### Crystals of space group P-6m2: density, formation energy and volume per atom

For this comparison I took 8 crystals of space group P-6m2 and calculated their density, formation energy and volume per atom with PBE, using VASP 6.6.1. No calculation lies behind the mean atomic mass. The formula fixes it.

<table>
<tr><th>crystal</th><th>density (g/cm³)</th><th>formation energy (eV/atom)</th><th>mean atomic mass (u)</th><th>volume per atom (Å³)</th></tr>
<tr><td>Co2AgPd</td><td>9.9</td><td>0.267</td><td>83</td><td>13.9</td></tr>
<tr><td>TaV2N3</td><td>9.5</td><td>−1.118</td><td>54</td><td>9.5</td></tr>
<tr><td>GaNi6Sn</td><td>9.1</td><td>−0.221</td><td>68</td><td>12.3</td></tr>
<tr><td>CrRu3N4</td><td>9.0</td><td>0.393</td><td>51</td><td>9.4</td></tr>
<tr><td>Al2Ga2Pd7</td><td>8.9</td><td>−0.603</td><td>85</td><td>15.9</td></tr>
<tr><td>NbAg2AuO4</td><td>7.8</td><td>−0.837</td><td>71</td><td>15.1</td></tr>
<tr><td>NbVN2</td><td>7.3</td><td>−1.118</td><td>43</td><td>9.7</td></tr>
<tr><td>CuScO2</td><td>4.6</td><td>−2.026</td><td>35</td><td>12.6</td></tr>
</table>

Crystals with a larger volume per atom mostly turn out to have a higher mean atomic mass as well. The tendency does not hold for CuScO2 compared with TaV2N3. Although the volume per atom of CuScO2 is larger (12.6 Å³ against 9.5 Å³), its mean atomic mass, 35 u, is lower than the 54 u of TaV2N3. On average, the volume per atom is 9.5 Å³ for the 3 crystals that contain nitrogen and 14.0 Å³ for the rest. Al2Ga2Pd7 has the largest volume per atom here (15.9 Å³), while CrRu3N4 sits at the other end with 9.4 Å³.

PBE usually gives volumes slightly larger than measured, and so densities slightly too low.